Crystals that contain hydrogen: band gap and effective electron mass

Below you'll find band gap and effective electron mass for 10 crystals that contain hydrogen. These are calculated values. I used FLEUR MaX-R8.1 with PBEsol. The structures were relaxed with PBE before these calculations. I didn't calculate the mean atomic mass. It's taken from the formula of each crystal.

| crystal | structure | band gap (eV) | mean atomic mass (u) | electron mass (mₑ) |
|---|---|---|---|---|
| HgHF | half-Heusler | 0.62 | 73.53 | 0.2 |
| MgTlH3 | cubic perovskite | 0.72 | 46.34 | 0.2 |
| AlH3 | R-3c | 2.03 | 7.50 | 0.3 |
| Li2PdH4 | I4/mmm | 1.25 | 17.76 | 0.3 |
| BaLiPdH3 | P6_3/mmc | 1.24 | 42.29 | 0.4 |
| NaLiSiH6 | F-43m | 1.30 | 7.12 | 0.5 |
| MgH2 | Pbcn | 3.40 | 8.77 | 0.5 |
| LaHO | Fddd | 2.06 | 51.97 | 0.6 |
| Cs2KScH6 | Fm-3m | 2.68 | 35.59 | 0.8 |
| CsRbKScH6 | F-43m | 2.72 | 30.85 | 0.8 |

Effective electron mass and band gap tend to go together. Where the effective electron mass is larger, the band gap is usually larger too. Compare Cs2KScH6 with MgH2. Cs2KScH6 has a larger effective electron mass (0.8 mₑ against 0.5 mₑ). Its band gap, though, is smaller: 2.68 eV against 3.40 eV.

These calculations do not show whether all of these crystals can be made. Some exist only on paper.